A look at maximum zone-centre phonon frequency without LO shift and transverse speed of sound in crystals that contain magnesium

Calculations with PET-OMat-S in UPET give the maximum zone-centre phonon frequency without LO shift and transverse speed of sound of 9 crystals that contain magnesium, collected in the table below.

```
crystal          structure  max. phonon at Γ, no LO shift (cm⁻¹)  transverse speed of sound (km/s)
Mg2Pb         antifluorite                                   194                             1.998
BaSrMg4             P6_3mc                                   212                             1.751
Mg2InAu               Pmm2                                   257                             1.395
MgNi2Sb            Heusler                                   270                             2.194
MgZnCd2Se4              Cm                                   273                             1.941
Mg3Zn2Cd3Se8            Pm                                   296                             2.001
MgAlMo4               C2/m                                   341                             2.881
Mg2Co3Ni3C2          P-4m2                                   680                             3.514
Sr3Mg3N4              P2/m                                   692                             3.150
```

As a rule, maximum zone-centre phonon frequency without LO shift and transverse speed of sound rise together in this table. Not every pair fits. With a maximum zone-centre phonon frequency without LO shift of 257 cm⁻¹, Mg2InAu is ahead of Mg2Pb at 194 cm⁻¹, but its transverse speed of sound of 1.395 km/s is lower than the 1.998 km/s of Mg2Pb. Looking at maximum zone-centre phonon frequency without LO shift alone, Sr3Mg3N4 leads with 692 cm⁻¹, and Mg2Pb trails with 194 cm⁻¹.